The effective hole mass, transverse speed of sound and effective electron mass of crystals that contain chlorine

Here are 10 crystals that contain chlorine with their effective hole mass, transverse speed of sound and effective electron mass. Every value comes from a PBEsol calculation run in VASP.

```
crystal    structure  hole mass (mₑ)  transverse speed of sound (km/s)  electron mass (mₑ)
K2BrCl        P4/mmm           1.359                             1.916                 0.4
InCl            Cmcm           0.301                             1.362                 0.2
CsSrBr2Cl         Pm           1.791                             1.375                 0.4
CdPb2Cl6       P-31m           0.727                             1.511                 0.4
Cs4Br3Cl       Im-3m           1.022                             1.475                 0.3
Cs4BrCl3       Im-3m           1.082                             1.571                 0.3
Li4ClF3        Pm-3m           1.234                             3.961                 0.7
CsNaCl2         Cmcm           1.389                             1.764                 0.4
SrCl2       fluorite           1.006                             2.167                 0.4
Sr2H2BrCl       P4mm           0.789                             2.370                 0.5
```

Of all the crystals here, Li4ClF3 has the highest transverse speed of sound (3.961 km/s) and InCl the lowest (1.362 km/s). A larger effective electron mass mostly comes with a higher transverse speed of sound. The trend does not hold for CsSrBr2Cl and Cs4BrCl3. With 0.4 mₑ against 0.3 mₑ, CsSrBr2Cl is the one whose effective electron mass is larger, but its transverse speed of sound is lower (1.375 km/s against 1.571 km/s).